We calculated the density and volume per atom for 18 crystals that contain oxygen, using PET-OMat-S in UPET 0.3.1, and collected the results in the table that follows. The mean atomic mass is just the formula worked out, not something the calculations produce.

| crystal | structure | mean atomic mass (u) | density (g/cm³) | volume per atom (Å³) |
|---|---|---|---|---|
| Li8CrO6 | R-3 | 13.57 | 2.7 | 8.30 |
| Ba3ZrSn2O9 | P4/mmm | 58.98 | 6.6 | 14.87 |
| Ta3NbO10 | Pm | 56.84 | 6.6 | 14.21 |
| Li2VCrO4 | C2/m | 22.60 | 4.0 | 9.34 |
| Ba2TiSnO6 | Fm-3m | 53.72 | 6.4 | 13.90 |
| PbSbClO2 | Cmcm | 79.28 | 6.7 | 19.61 |
| ZnSnO2 | P-4m2 | 54.02 | 5.6 | 15.90 |
| SrLaTlWO6 | F-43m | 71.07 | 7.3 | 16.23 |
| Ba2LaAg3O7 | Pmmm | 65.32 | 6.6 | 16.45 |
| V2Si2O7 | Fd-3m | 24.55 | 4.5 | 8.98 |
| Ti3WO8 | Immm | 37.95 | 5.7 | 11.12 |
| LaNiAsO | P4/nmm | 72.13 | 6.8 | 17.54 |
| LaCuSO | P4/nmm | 62.63 | 6.1 | 16.97 |
| HfTi2MoO8 | P2 | 41.51 | 5.4 | 12.76 |
| OsO2 | rutile | 74.08 | 11.2 | 10.95 |
| BaTiO3 | Amm2 | 46.64 | 5.7 | 13.59 |
| W2TeO9 | Cm | 53.27 | 5.8 | 15.37 |
| In2Sn2O7 | Fd-3m | 52.64 | 6.9 | 12.71 |

If you run down the column, PbSbClO2 has the largest volume per atom at 19.61 Å³, and Li8CrO6 has the smallest at 8.30 Å³. There is a tendency here: where the volume per atom is larger, the mean atomic mass is usually higher too. An exception is W2TeO9: its volume per atom is larger than that of OsO2 (15.37 Å³ against 10.95 Å³), yet its mean atomic mass is lower (53.27 u against 74.08 u). With volumes per atom of 11.12 Å³ and 10.95 Å³, Ti3WO8 and OsO2 are practically level, while their mean atomic masses, 37.95 u and 74.08 u, differ clearly.